Distance to the site's neighbours, gap between filled and empty levels, substitution energy and change in volume per atom for a set of point defects in crystals that contain sodium

Below are 8 point defects in crystals that contain sodium with their distance to the site's neighbours, gap between filled and empty levels, substitution energy and change in volume per atom, as calculated using VASP 6.6.1 with r2SCAN.

| crystal | crystal structure | defect | mean distance to neighbours (Å) | gap between filled and empty levels (eV) | substitution energy (eV) | change in volume (%) |
|---|---|---|---|---|---|---|
| KNa4Cl5 | R-3m | Li-doped, cell of 30 atoms | 2.7038 | 5.9 | 0.203 | -1.6 |
| Na2Ta4O11 | R-3c | Li-doped, cell of 34 atoms | 2.5413 | 3.9 | 0.096 | 0.1 |
| NaH | rock salt | Al-doped, cell of 32 atoms | 2.5058 | 1.9 | 2.535 | 4.1 |
| Na3BiO4 | P2/c | Li-doped, cell of 32 atoms | 2.3489 | 1.6 | -0.242 | -1.6 |
| NaSnN | P6_3mc | Sb-doped, cell of 24 atoms | 2.1539 | 0.0 | 1.172 | 0.2 |
| Na2MoO4 | spinel | Mn-doped, cell of 28 atoms | 2.1766 | 0.0 | 2.184 | -2.5 |
| Na3SbO4 | P-43n | Sn-doped, cell of 32 atoms | 1.9675 | 0.0 | 2.513 | 0.3 |
| NaLuS2 | R-3m | N-doped, cell of 28 atoms | 2.6868 | 0.0 | 3.825 | -2.1 |

As a general tendency, a larger gap between filled and empty levels goes with a larger distance to the site's neighbours in this table. Against the tendency, Li-doped Na3BiO4 shows a larger gap between filled and empty levels than N-doped NaLuS2 (1.6 eV vs. 0.0 eV), while its distance to the site's neighbours is smaller (2.3489 Å vs. 2.6868 Å).

Defect energies here are for neutral defects, with atoms exchanged with the pure elements.